### Calculated effective electron mass, density and mean nearest-neighbour distance for crystals of space group R3m

Listed below are the effective electron mass, density and mean nearest-neighbour distance of 8 crystals of space group R3m, as calculated with PBE+D4 in CP2K 2026.2.

| crystal | electron mass (mₑ) | density (g/cm³) | mean nearest-neighbour distance (Å) |
|---|---|---|---|
| Al2O3 | 0.364 | 3.7 | 1.87 |
| MgZn3CdS5 | 0.178 | 3.9 | 2.36 |
| Al2SeS | 0.474 | 3.0 | 2.38 |
| Al4TeSeS2 | 0.411 | 3.3 | 2.44 |
| MgZnSe2 | 0.123 | 4.2 | 2.49 |
| MgZn3CdTe5 | 0.090 | 5.3 | 2.68 |
| Mg4Zn3CdTe8 | 0.096 | 4.7 | 2.70 |
| InSbSe3 | 0.194 | 6.1 | 2.78 |

The effective electron mass is largest for Al2SeS (0.474 mₑ) and smallest for MgZn3CdTe5 (0.090 mₑ). In most cases, the crystal with the higher density has the smaller effective electron mass. InSbSe3 and MgZnSe2 go against this tendency. With a density of 6.1 g/cm³, InSbSe3 is above MgZnSe2 (4.2 g/cm³), while the effective electron mass of InSbSe3, 0.194 mₑ, is larger than that of MgZnSe2, 0.123 mₑ.